The table lists the mean nearest-neighbour distance and minimum direct gap of 16 crystals that contain magnesium, calculated with PBE in GPAW 26.7.0.

| crystal | structure | mean nearest-neighbour distance (Å) | minimum direct gap (eV) |
|---|---|---|---|
| RbKMg2F6 | Fm-3m | 2.21 | 6.9 |
| Mg3NF3 | Pm-3m | 2.12 | 3.7 |
| Mg2SiGeN4 | I-4 | 1.87 | 3.4 |
| Ba2MgWO6 | Fm-3m | 2.16 | 2.9 |
| MgZn3S4 | P-43m | 2.38 | 2.3 |
| MgZn6CdS8 | P-42m | 2.38 | 2.0 |
| MgZnSe2 | P-4m2 | 2.52 | 1.7 |
| MgCd2S3 | I-4m2 | 2.51 | 1.7 |
| SrMgFeH6 | F-43m | 1.79 | 1.5 |
| Mg2ScSe3F | P-6m2 | 2.58 | 1.5 |
| BaMgHfTiO6 | F-43m | 2.16 | 1.4 |
| Lu2MgSe4 | spinel | 2.67 | 1.4 |
| MgCdS2 | P4/mmm | 2.69 | 1.4 |
| CaMgAsBr | Pmm2 | 2.71 | 1.3 |
| BaMgTe4 | P2_1/c | 2.96 | 1.1 |
| BaMg2Bi2 | P-3m1 | 3.10 | 0.5 |

The mean nearest-neighbour distance and the minimum direct gap broadly move in opposite directions across the table. An exception is RbKMg2F6. With a larger mean nearest-neighbour distance than SrMgFeH6 (2.21 Å and 1.79 Å), it has the larger minimum direct gap (6.9 eV and 1.5 eV). The same holds for MgZnSe2 relative to BaMgHfTiO6. At 2.52 Å, its mean nearest-neighbour distance is larger than the 2.16 Å of BaMgHfTiO6, yet its minimum direct gap, 1.7 eV, is larger than the 1.4 eV of BaMgHfTiO6. For the 3 entries that contain fluorine, the mean minimum direct gap comes to 4.0 eV. For the rest it is 1.7 eV.